A table of maximum atomic spin moments for crystals of two elements

We calculated the maximum atomic spin moments of 10 crystals of two elements with r2SCAN in Quantum ESPRESSO 7.5, and the results are listed below. The structures used here come from an earlier relaxation with rev-vdW-DF2. Keep in mind that the mean atomic mass column is taken from the formula, not from the calculations.

| crystal | structure | max. spin moment of an atom (μB) | mean atomic mass (u) |
|---|---|---|---|
| NiBr2 | R-3m | 1.49 | 73 |
| NiBr3 | R-3 | 0.96 | 75 |
| CrS2 | Fd-3m | 2.55 | 39 |
| MnCl2 | R-3m | 4.47 | 42 |
| CrBr2 | rutile | 3.67 | 71 |
| CrS2 | CdI2 type | 2.55 | 39 |
| FeI2 | CdI2 type | 3.58 | 103 |
| FeCl2 | P-3m1 | 3.60 | 42 |
| CoO2 | CdI2 type | 0.72 | 30 |
| CrBr3 | R-3 | 2.98 | 73 |

No crystal here goes above the maximum atomic spin moment of MnCl2, which is 4.47 μB, or below that of CoO2, which is 0.72 μB. We looked for a connection between the mean atomic mass and the maximum atomic spin moment in these data, but there is no clear one.